Using PET-OMat-S+D3(BJ) in UPET 0.3.1, we obtain the maximum shift of a host atom and defect formation energy of 12 point defects in crystals that contain nitrogen. The table below lists the results.

```
crystal     crystal structure                                                                      defect  max. shift of a host atom (Å)  defect formation energy (eV)
Si3N4                   I-43d                                          Si-on-N antisite, cell of 28 atoms                           0.31                           9.6
Ga3AlN4                    Cm                                  Al vacancy (site 1 of 2), cell of 31 atoms                           0.27                           9.4
Si3Ge3N8                   R3                                           Ge interstitial, cell of 29 atoms                           1.34                           8.2
YSc5In2N8                 R3m                                           Cu interstitial, cell of 49 atoms                           0.42                           4.2
GaAl3N4                 P-43m                                                 N vacancy, cell of 31 atoms                           0.12                           4.1
Si5GeN8                    Pm                                   N vacancy (site 2 of 8), cell of 27 atoms                           0.26                           4.1
Y2Sc2AlN5                R-3m                                  N vacancy (next to 6 Sc), cell of 29 atoms                           0.10                           3.8
Si3Ge2SnN8                 Pm                                   N vacancy (site 8 of 8), cell of 27 atoms                           0.31                           3.6
In5As2P2N                 R3m                                  In vacancy (site 2 of 5), cell of 29 atoms                           0.79                           3.0
AlBPN                   P-6m2                                           B-on-P antisite, cell of 48 atoms                           0.15                           1.5
AlCuBrN            I2_12_12_1  Li interstitial, +1.6% biaxial strain in the (001) plane, cell of 33 atoms                           0.20                          -0.5
Ga2PN                    P3m1                             N-on-P antisite (site 2 of 3), cell of 36 atoms                           0.37                          -0.8
```

The Ge interstitial in Si3Ge3N8 has the largest maximum shift of a host atom in the table, 1.34 Å, and the N vacancy in Y2Sc2AlN5 has the smallest, 0.10 Å. Across the table, the defect formation energy gives no clear indication of the maximum shift of a host atom. Of the crystals in the table, 5 contain aluminium. Their mean maximum shift of a host atom is 0.17 Å, that of the others 0.54 Å.